This table holds elastic constant C11 and longitudinal speed of sound of 15 crystals of space group P3m1. Each value is a PBE result from VASP.

```
crystal     C11 (GPa)  longitudinal speed of sound (km/s)
BeCd2Te2Se         65                                3.50
MgHgTe2            52                                3.00
Hg3TeS2            65                                2.89
GeSn               75                                3.80
MgZn2CdO4         157                                5.54
Si4GeSn           141                                6.13
YScAlN3           350                                8.31
GaInSb2            71                                3.58
InBPN             233                                6.67
AlGaB2N4          386                                9.82
Al2AsN            143                                6.52
LaYO3             206                                5.18
InBSbP            134                                5.00
Al2InN3           295                                7.65
Si5Pb             117                                5.31
```

Sorting by elastic constant C11 brings out a trend. A higher elastic constant C11 generally means a higher longitudinal speed of sound. The tendency does not always hold. For LaYO3, the elastic constant C11 is higher than for Si4GeSn (206 GPa against 141 GPa), and still its longitudinal speed of sound is lower (5.18 km/s against 6.13 km/s). Of all entries, AlGaB2N4 shows the highest elastic constant C11 (386 GPa) and MgHgTe2 the lowest (52 GPa). Split the table into the 4 crystals that contain aluminium and the rest. The mean elastic constant C11 is 294 GPa in the first group and 120 GPa in the second.